# Table of change in volume per atom, density of states near the Fermi level and distance to the site's neighbours for point defects in crystals that contain palladium

Calculated values of change in volume per atom, density of states near the Fermi level and distance to the site's neighbours for 13 point defects in crystals that contain palladium follow. Method: PBEsol, program: VASP 6.6.1.

```
crystal,crystal structure,defect,change in volume (%),DOS within 0.4 eV of the Fermi level (states/eV per atom),mean distance to neighbours (Å)
PdSi,Pnma,"Ag-doped, cell of 32 atoms",0.8,0.29,2.695
PdTeSe,P3m1,25% P,-2.5,0.39,2.460
PdTe2,CdI2 type,"16.7% Mo, −1% biaxial strain in the (0001) plane",2.9,0.54,2.718
Zr2TiPdSi4,Pm,12.5% Ge,1.0,0.44,2.819
PdPtSi2,P2_1/m,25% Ag,1.3,0.29,2.694
InPd,CsCl type,"Ag-doped, cell of 32 atoms",-0.7,0.34,2.869
BaPd2,cubic Laves,"Pt-doped, cell of 24 atoms",0.0,0.31,2.784
PdPtSi,I-4m2,"Ge-doped, cell of 24 atoms",0.9,0.43,2.501
TiPd2WSi4,P4/mmm,"Cd-doped, cell of 32 atoms",1.7,0.46,2.887
AuPd,R-3m,"Ag-doped, cell of 32 atoms",-0.1,0.76,2.807
MnCoPd3Pt3,P-4m2,16.7% Cu,-1.3,1.09,2.666
CoNiPd,P-3m1,25% Zn,1.6,1.21,2.591
CdPd5As,P4/mmm,5% Zn,-0.1,0.29,2.810
```

No clear relation between change in volume per atom and density of states near the Fermi level appears in this table. PdTe2 with 16.7% Mo has the largest change in volume per atom in the table, 2.9 %, and PdTeSe with 25% P the smallest, −2.5 %.